**Crystals that contain tin and their effective hole mass and volume per atom**

The table below lists the effective hole mass and volume per atom of 9 crystals that contain tin, calculated with TPSS in VASP.

| crystal | hole mass (mₑ) | volume per atom (Å³) |
|---|---|---|
| Mg2GeSn2O8 (C2/m) | 6.7 | 12.726 |
| SnO2 (rutile) | 1.4 | 12.371 |
| BaCaSn2O6 (Amm2) | 1.4 | 13.941 |
| Sr3Hf2SnO9 (P4/mmm) | 1.3 | 13.948 |
| Y4Hf3SnO14 (R-3m) | 1.1 | 13.042 |
| Y4Hf2TiSnO14 (C2/m) | 1.1 | 12.737 |
| ScTaSn2O6 (Amm2) | 0.6 | 13.868 |
| MgSn2TeO6 (Fm-3m) | 0.5 | 12.553 |
| ScTaSn2O6 (Fm-3m) | 0.4 | 13.431 |

Compare the volume per atom and effective hole mass columns: no clear pattern links them. The largest effective hole mass in the table belongs to Mg2GeSn2O8 (6.7 mₑ), the smallest to ScTaSn2O6 (Fm-3m) (0.4 mₑ). With 12.726 Å³ and 12.737 Å³, Mg2GeSn2O8 and Y4Hf2TiSnO14 are close in volume per atom, yet their effective hole mass is quite different, 6.7 mₑ and 1.1 mₑ.